Table of ionisation energy, minimum direct gap and electron affinity for films that contain selenium

Using GPAW 26.7.0 with HSE06@PBE, I obtained the ionisation energy, minimum direct gap and electron affinity of 9 films that contain selenium, listed in the table below. The structures used here are those obtained from an earlier relaxation with PBE.

```
crystal         crystal structure    film  ionisation energy (eV)  minimum direct gap (eV)  electron affinity (eV)
Pb5SeS4(100)                 C2/m  18.5 Å                     5.0                      1.2                   3.768
Pb3SeS2(110)               I4/mmm  12.2 Å                     4.8                      1.6                   3.191
Pb3TeSeS(010)                Imm2   6.3 Å                     4.8                      1.7                   3.041
In2CdSe4(101)               I-42m  10.6 Å                     6.4                      1.8                   4.609
MgCdSe2(10-10)             P6_3mc   7.5 Å                     6.4                      2.2                   4.172
NaBiSe2(001)                Fd-3m   6.0 Å                     5.3                      2.3                   3.033
Cd3TeSeS(100)                Imm2   4.4 Å                     5.9                      2.3                   3.553
Zn6Se5S(010)                   Cm  18.1 Å                     6.4                      2.5                   3.892
BiSeCl(010)                  Pnma   8.3 Å                     6.5                      2.8                   3.635
```

Looking at the ionisation energies and minimum direct gaps together, a higher ionisation energy is mostly accompanied by a larger minimum direct gap. This does not hold for In2CdSe4(101) and NaBiSe2(001). Although the ionisation energy of In2CdSe4(101) is higher (6.4 eV compared with 5.3 eV), its minimum direct gap of 1.8 eV is smaller than the 2.3 eV of NaBiSe2(001).